Densities of states near the Fermi level results for crystals that contain barium

Calculations with TPSS in Quantum ESPRESSO 7.5 were carried out for 6 crystals that contain barium. The table lists the resulting densities of states near the Fermi level. The crystal structures had been relaxed with r2SCAN beforehand. The mean atomic mass column was taken from the formula, not from the calculations.

```
crystal           structure  DOS within 0.2 eV of the Fermi level (states/eV per atom)  mean atomic mass (u)
Ba2TaIrO6            P4/mmm                                                      0.165                 74.38
BaTiS3     cubic perovskite                                                      0.211                 56.28
Ba2TiTaO6            P4/mmm                                                      0.224                 59.95
BaNbO3     cubic perovskite                                                      0.249                 55.65
BaSrNb2O6            P4/mmm                                                      0.255                 50.68
BaZrAl8                C2/m                                                      0.375                 44.44
```

The density of states near the Fermi level ranged from 0.165 states/eV per atom for Ba2TaIrO6 to 0.375 states/eV per atom for BaZrAl8. A higher mean atomic mass mostly went together with a lower density of states near the Fermi level. Ba2TiTaO6 and BaTiS3 went against this trend. Ba2TiTaO6 had the higher mean atomic mass of the two (59.95 u against 56.28 u), yet its density of states near the Fermi level was higher: 0.224 states/eV per atom against 0.211 states/eV per atom.